Crystals of two elements and their band gaps

For 16 crystals of two elements, the band gaps were calculated with PBE+D3, using ABINIT, and the results are collected in the following table. Structural relaxation was carried out beforehand, with PBEsol. The mean atomic mass follows from the formula and is therefore not a calculated result.

| crystal | band gap (eV) | mean atomic mass (u) |
|---|---|---|
| GeO2 (P3_221) | 3.45 | 35 |
| GeO2 (Ima2) | 3.64 | 35 |
| SnO2 (Imma) | 1.70 | 50 |
| InP (zinc blende) | 0.65 | 73 |
| AlN (zinc blende) | 3.32 | 20 |
| Si3N4 (I-43d) | 4.13 | 20 |
| Ba3Sn2 (P4_32_12) | 0.45 | 130 |
| MgS2 (R-3m) | 0.99 | 29 |
| RbBr (rock salt) | 4.37 | 83 |
| CdTe (zinc blende) | 0.75 | 120 |
| CO2 (Ima2) | 7.13 | 15 |
| AlP (zinc blende) | 1.59 | 29 |
| SiO2 (Ima2) | 5.69 | 20 |
| Ba3Ge2 (P4_32_12) | 0.42 | 111 |
| SnO2 (P3_221) | 1.78 | 50 |
| Te2Se7 (P1) | 0.24 | 90 |

On the whole, the crystals with the higher mean atomic mass are those with the smaller band gap. Compare RbBr with MgS2. The mean atomic mass is higher for RbBr (83 u, against 29 u), while the band gap of RbBr is larger (4.37 eV, against 0.99 eV). The band gap decreases at every step of the series CO2 7.13 eV, SiO2 5.69 eV, GeO2 (Ima2) 3.64 eV, in which one element is replaced by the next one down its group. The band gap is largest for CO2, at 7.13 eV, and smallest for Te2Se7, at 0.24 eV. As is usual for PBE+D3, the calculated band gaps are expected to be smaller than measured values.